Summary of computed distance to the site's neighbours and change in volume per atom for point defects in crystals that contain germanium

The table lists the distance to the site's neighbours and change in volume per atom of 6 point defects in crystals that contain germanium, calculated with PBEsol in GPAW.

| crystal | crystal structure | defect | mean distance to neighbours (Å) | change in volume (%) |
|---|---|---|---|---|
| Ge4Te3S | Pm | 8.33% Bi | 2.9494 | -0.106 |
| Ge7C | Cm | 14.3% Al | 2.5252 | -0.623 |
| Ge | P6_3/mmc | 1.39% Li | 2.4272 | -0.301 |
| Si3Ge2 | C2/m | Ga-doped, cell of 30 atoms | 2.4154 | 0.102 |
| CaBe2Ge2 | P4/nmm | Ga-doped, cell of 30 atoms | 2.3788 | 0.066 |
| SiGeN2O | Cm | 25% Al | 1.8265 | 3.761 |

- With 2.9494 Å, Ge4Te3S with 8.33% Bi showed the largest distance to the site's neighbours of all entries. At the other end, the distance to the site's neighbours of SiGeN2O with 25% Al was 1.8265 Å.
- A tendency was seen for the change in volume per atom to be smaller in crystals with a larger distance to the site's neighbours.
- An exception was Ge4Te3S with 8.33% Bi, whose distance to the site's neighbours of 2.9494 Å exceeded the 2.5252 Å of Ge7C with 14.3% Al, while its change in volume per atom of -0.106 % was larger than the -0.623 % of Ge7C with 14.3% Al.